## Worked example with rubidium-doped crystals and their density of states near the Fermi level and substitution energy

We calculated the density of states near the Fermi level and substitution energy for 6 rubidium-doped crystals and collected the results in the table below. The method was PBE, and the program was VASP 6.6.1.

| crystal | crystal structure | defect | DOS within 0.4 eV of the Fermi level (states/eV per atom) | substitution energy (eV) |
|---|---|---|---|---|
| Ca2ZnGe3H2 | Pm | Rb-doped, cell of 32 atoms | 0.1 | 1.87 |
| BaCaAl8 | Cmmm | Rb-doped, cell of 40 atoms | 0.3 | 1.61 |
| BaPtP | P2_13 | Rb-doped, cell of 24 atoms | 0.4 | 1.57 |
| KAu5 | P6/mmm | Rb-doped, cell of 36 atoms | 0.2 | 0.21 |
| CsOs2O6 | Fd-3m | Rb-doped, cell of 36 atoms | 0.6 | 0.09 |
| K | bcc | Rb-doped, cell of 32 atoms | 0.8 | 0.01 |

Of all the crystals, Rb-doped K had the highest density of states near the Fermi level (0.8 states/eV per atom), while Rb-doped Ca2ZnGe3H2 had the lowest (0.1 states/eV per atom). Next we compared the density of states near the Fermi level with the substitution energy. Crystals with a higher density of states near the Fermi level mostly had a lower substitution energy, though not in every case. The trend did not hold for every pair. Rb-doped BaCaAl8 had the higher density of states near the Fermi level (0.3 states/eV per atom against 0.2 states/eV per atom), yet its substitution energy (1.61 eV) was higher than that of Rb-doped KAu5 (0.21 eV). Each defect was neutral, and each defect energy was taken relative to the pure elements with which atoms were exchanged.